For this entry we calculated the density of states near the Fermi level and volume per atom of 15 crystals of three elements, using PBE as implemented in CP2K. The mean atomic mass column is taken from the formula, not from any of the runs.

| crystal | mean atomic mass (u) | DOS within 0.2 eV of the Fermi level (states/eV per atom) | volume per atom (Å³) |
|---|---|---|---|
| LaRhPb3 (I4mm) | 172.7 | 0.37 | 28.59 |
| VBiSe4 (Cm) | 96.0 | 0.44 | 26.51 |
| Ni3Sn2Bi2 (Cm) | 118.8 | 0.53 | 20.32 |
| YZnPt (I4mm) | 116.5 | 0.44 | 19.58 |
| ZrTaGe2 (P4/mmm) | 104.4 | 0.53 | 19.30 |
| TiAl2Ag (P4/mmm) | 52.4 | 0.49 | 16.26 |
| Ta2AlCu (P4/mmm) | 113.1 | 0.75 | 15.96 |
| Cu2AgAu (Pmm2) | 108.0 | 0.30 | 15.23 |
| Al3NiRh (P3m1) | 48.5 | 0.41 | 14.86 |
| PdIrSi2 (Pmn2_1) | 88.7 | 0.18 | 14.73 |
| V5W3Ge (Fmm2) | 97.7 | 1.04 | 14.45 |
| AgWO3 (cubic perovskite) | 67.9 | 0.23 | 12.01 |
| HfTiB2 (Pmc2_1) | 62.0 | 0.50 | 11.85 |
| ZrW4C5 (P-6m2) | 88.7 | 0.35 | 10.90 |
| NbVC2 (R-3m) | 42.0 | 0.44 | 10.13 |

- Where the mean atomic mass is higher, the volume per atom is usually larger too.
- For V5W3Ge and TiAl2Ag the rule breaks down. The mean atomic mass is 97.7 u for V5W3Ge and 52.4 u for TiAl2Ag, while the volume per atom is 14.45 Å³ for V5W3Ge and 16.26 Å³ for TiAl2Ag, so the volume per atom of V5W3Ge is smaller.
- ZrW4C5 and Al3NiRh likewise do not follow the tendency. Although ZrW4C5 has the higher mean atomic mass of the two (88.7 u versus 48.5 u), ZrW4C5 has a smaller volume per atom, with 10.90 Å³ versus 14.86 Å³ for Al3NiRh.
- The mean atomic mass barely differs between VBiSe4 (96.0 u) and V5W3Ge (97.7 u). The volume per atom does: 26.51 Å³ against 14.45 Å³.